Here we summarize PBE calculations in VASP of the distance to the site's neighbours and change in volume per atom for 9 point defects in crystals that contain selenium.

```
crystal,crystal structure,defect,mean distance to neighbours (Å),change in volume (%)
Sn2SeS,R-3m,"Sb-doped, cell of 28 atoms",3.04,2.062
Mg6Te5Se,P3m1,20% Bi,2.97,1.141
MgHgSe2,R3m,25% As,2.64,0.342
InAgSeO,I2_12_12_1,25% Hg,2.36,-0.130
Zn3CdSe2S2,P3m1,12.5% P,2.39,-1.040
Se,P3_121,"P-doped, −0.8% biaxial strain in the (0001) plane, cell of 27 atoms",2.33,-1.184
ZnCdSeS,P3m1,"N-doped, −1% biaxial strain in the (0001) plane, cell of 36 atoms",2.14,-1.290
ZnHg6Te6Se,R3m,5.56% P,2.44,-1.921
GeSn2Te2Se,P3m1,25% In,3.18,-2.065
```

We see no clear trend linking the distance to the site's neighbours to the change in volume per atom in this set.